**Table of elastic constant C13, minimum optical phonon frequency and Young's modulus for crystals of space group P-6m2 that contain oxygen**

The table lists the elastic constant C13, minimum optical phonon frequency and Young's modulus of 11 crystals of space group P-6m2 that contain oxygen. All values were calculated with SevenNet-l3i5 in SevenNet.

```
crystal    C13 (GPa)  min. optical phonon at Γ (cm⁻¹)  Young's modulus (GPa)
Na2TaZnO4      29.45                             36.7                     42
Na2VZnO4       44.03                             51.8                     38
Al2CuAgO4      70.04                             53.7                    150
In2CO          70.61                            109.7                    116
Al2AgAuO4      80.37                             52.7                    152
Al2CuAuO4      95.70                             68.0                    175
LuY2ScO6       96.37                             71.3                    168
Sc2AlInO6     112.31                            -62.9                    171
Sc2GaInO6     114.58                           -100.4                    162
AlGaIn2O6     119.27                             85.6                    200
Y2ScAlO6      124.26                             99.0                    183
```

- The elastic constant C13 was highest for Y2ScAlO6 and lowest for Na2TaZnO4, with values of 124.26 GPa and 29.45 GPa.
- Where the elastic constant C13 was higher, the Young's modulus was mostly higher too.
- An example that did not follow was Sc2GaInO6 against Al2CuAuO4. The elastic constant C13 was 114.58 GPa for Sc2GaInO6 and 95.70 GPa for Al2CuAuO4, yet the Young's modulus of Sc2GaInO6 (162 GPa) was lower than that of Al2CuAuO4 (175 GPa).
- Averaged over the 4 crystals that contain scandium, the elastic constant C13 was 111.88 GPa. For the remaining crystals the mean was 72.78 GPa.

The table recorded imaginary phonon frequencies as negative values. Their presence meant that the structure, in this form, was not stable.